Computed lattice parameter a and minimum direct gap of crystals of space group P3m1

Unnamed-code calculations with r2SCAN+SOC give the lattice parameter a and minimum direct gap of the 9 crystals of space group P3m1 listed here.

| crystal | a (Å) | minimum direct gap (eV) |
|---|---|---|
| ZnCd2Se3 | 4.21 | 1.00 |
| Zn4SeS3 | 3.85 | 2.10 |
| GaAlP2 | 3.85 | 2.03 |
| Ga3InN4 | 3.27 | 1.07 |
| GeC | 3.23 | 3.51 |
| Cd4SeS3 | 4.21 | 1.17 |
| Si11Ge | 3.86 | 1.67 |
| MgPb5Te3Se3 | 4.31 | 0.98 |
| ZrCdSeC | 4.02 | 1.29 |

Crystals with a larger lattice parameter a mostly have a smaller minimum direct gap. An exception is Si11Ge: its lattice parameter a is larger than that of Ga3InN4 (3.86 Å against 3.27 Å), yet its minimum direct gap is larger (1.67 eV against 1.07 eV). The minimum direct gap is largest for GeC, at 3.51 eV, and smallest for MgPb5Te3Se3, at 0.98 eV. The mean minimum direct gap is 1.31 eV for the 5 crystals that contain selenium and 2.07 eV for all others. Similar lattice parameter a (3.27 Å for Ga3InN4, 3.23 Å for GeC) does not imply similar minimum direct gap here: 1.07 eV against 3.51 eV.